Point defects in crystals that contain oxygen: defect formation energy and maximum shift of a host atom

For this table I ran SevenNet with SevenNet-0+D3(BJ) on 14 point defects in crystals that contain oxygen and took their defect formation energy and maximum shift of a host atom from the output.

```
crystal	crystal structure	defect	defect formation energy (eV)	max. shift of a host atom (Å)
YSc2InO6	R3	Sc interstitial, cell of 41 atoms	-0.03	1.8
ZnCdO2	R3m	O interstitial, cell of 29 atoms	1.05	0.9
CdAl2O4	spinel	H interstitial, cell of 29 atoms	1.64	0.4
La2Si3O9	P6_3/m	O vacancy (2-fold site), cell of 27 atoms	5.45	0.4
SnO2	Pbca	Sn vacancy, cell of 47 atoms	11.01	0.3
AlBiO3	R3c	Bi vacancy, cell of 39 atoms	5.45	0.2
LiNbO3	R-3	Nb-on-Li antisite, cell of 40 atoms	1.86	0.2
ScTaO4	C2/c	O vacancy (4-fold site), cell of 23 atoms	6.34	0.2
AlGa2InO6	Cm	In-on-Ga antisite (6-fold site), cell of 30 atoms	0.59	0.2
ZrHfGe2O8	I-4	Hf-on-Ge antisite (site 1 of 2), cell of 24 atoms	-4.90	0.2
Ba2Ta2O7	Imma	Ba vacancy (4-fold site), cell of 43 atoms	7.53	0.2
Mg4ZnO5	R-3m	Mg vacancy (site 1 of 2), cell of 39 atoms	7.83	0.1
BPO4	I-4	Li interstitial, cell of 31 atoms	-1.96	0.1
Rb2Hf2O5	P4/mmm	Rb vacancy (8-fold site), cell of 35 atoms	3.96	0.1
```

In this table, defect formation energy does not follow maximum shift of a host atom in any consistent direction. Of all the crystals here, the Sn vacancy in SnO2 has the highest defect formation energy, 11.01 eV, and the Hf-on-Ge antisite in ZrHfGe2O8 the lowest defect formation energy, -4.90 eV. All defects here are neutral. I computed their energies with atoms exchanged with the pure elements.